Crystals of three elements: electron mean free path at 300 K and phonon-limited resistivity at 300 K

For 11 crystals of three elements, we compute the electron mean free path at 300 K and phonon-limited resistivity at 300 K with r2SCAN, using the unnamed plane-wave code, and collect the results in the table below. We obtain the mean atomic mass from the formula, not from the calculations.

```json
[
  {"crystal": "Al3PtRu2", "structure": "P4/mmm", "electron mean free path at 300 K (nm)": 20.40, "resistivity from phonons at 300 K (μΩ cm)": 7.32, "mean atomic mass (u)": 80},
  {"crystal": "InCuSn", "structure": "R-3m", "electron mean free path at 300 K (nm)": 13.79, "resistivity from phonons at 300 K (μΩ cm)": 8.44, "mean atomic mass (u)": 99},
  {"crystal": "Hf2AlC", "structure": "R-3m", "electron mean free path at 300 K (nm)": 11.25, "resistivity from phonons at 300 K (μΩ cm)": 17.31, "mean atomic mass (u)": 99},
  {"crystal": "InCu4Au", "structure": "F-43m", "electron mean free path at 300 K (nm)": 10.31, "resistivity from phonons at 300 K (μΩ cm)": 9.90, "mean atomic mass (u)": 94},
  {"crystal": "Ta2Al3Pt", "structure": "R-3m", "electron mean free path at 300 K (nm)": 9.13, "resistivity from phonons at 300 K (μΩ cm)": 18.51, "mean atomic mass (u)": 106},
  {"crystal": "BaGa3Cu", "structure": "I4mm", "electron mean free path at 300 K (nm)": 6.16, "resistivity from phonons at 300 K (μΩ cm)": 23.66, "mean atomic mass (u)": 82},
  {"crystal": "Al2W5Mo", "structure": "P-4m2", "electron mean free path at 300 K (nm)": 6.07, "resistivity from phonons at 300 K (μΩ cm)": 22.73, "mean atomic mass (u)": 134},
  {"crystal": "ZrInNi2", "structure": "P6_3/mmc", "electron mean free path at 300 K (nm)": 6.04, "resistivity from phonons at 300 K (μΩ cm)": 20.20, "mean atomic mass (u)": 81},
  {"crystal": "Ti2AlMo", "structure": "P4/mmm", "electron mean free path at 300 K (nm)": 5.27, "resistivity from phonons at 300 K (μΩ cm)": 27.45, "mean atomic mass (u)": 55},
  {"crystal": "Ti3AlCu2", "structure": "P4/mmm", "electron mean free path at 300 K (nm)": 3.80, "resistivity from phonons at 300 K (μΩ cm)": 33.43, "mean atomic mass (u)": 50},
  {"crystal": "V3MoSi2", "structure": "Fmm2", "electron mean free path at 300 K (nm)": 1.84, "resistivity from phonons at 300 K (μΩ cm)": 71.09, "mean atomic mass (u)": 51}
]
```

Most crystals follow one pattern here: the higher the phonon-limited resistivity at 300 K, the shorter the electron mean free path at 300 K. The trend breaks for BaGa3Cu and ZrInNi2. Although the phonon-limited resistivity at 300 K of BaGa3Cu is higher (23.66 μΩ cm, compared with 20.20 μΩ cm for ZrInNi2), the electron mean free path at 300 K of BaGa3Cu is longer (6.16 nm, compared with 6.04 nm). Of all the crystals here, Al3PtRu2 shows the longest electron mean free path at 300 K, at 20.40 nm, while V3MoSi2 shows the shortest electron mean free path at 300 K, at 1.84 nm.